For 11 point defects in crystals that contain silicon, the table gives the gap between filled and empty levels and maximum shift of a host atom. These are calculated values, obtained with PBEsol in VASP.

```
crystal    crystal structure                                             defect  gap between filled and empty levels (eV)  max. shift of a host atom (Å)
Mg2SiSnN4                I-4                  Sn interstitial, cell of 33 atoms                                     0.374                           1.66
SiGe3                   R-3m                  Ge interstitial, cell of 33 atoms                                     0.000                           1.49
HfSi5N8                  I-4         Si vacancy (site 1 of 2), cell of 27 atoms                                     0.289                           0.88
Si5Ge6Sn                P3m1         Ge vacancy (site 5 of 6), cell of 35 atoms                                     0.000                           0.83
Mg2SiGeO6                 Cm         Mg vacancy (4-fold site), cell of 29 atoms                                     0.463                           0.72
Si                      C2/m         Si vacancy (site 1 of 4), cell of 31 atoms                                     0.164                           0.61
Si3SnO8                   C2         Si vacancy (site 1 of 2), cell of 23 atoms                                     0.837                           0.58
Si5C3                  P-43m                        C vacancy, cell of 31 atoms                                     0.000                           0.41
ZnSiN2                  R-3m                        N vacancy, cell of 27 atoms                                     0.000                           0.25
SiGe2Sn                   Cm  Si-on-Sn antisite (site 2 of 3), cell of 36 atoms                                     0.000                           0.19
Si14GeSn               P-42m  Ge-on-Si antisite (site 4 of 5), cell of 32 atoms                                     0.206                           0.04
```

We find no clear connection between the maximum shift of a host atom and the gap between filled and empty levels of these crystals.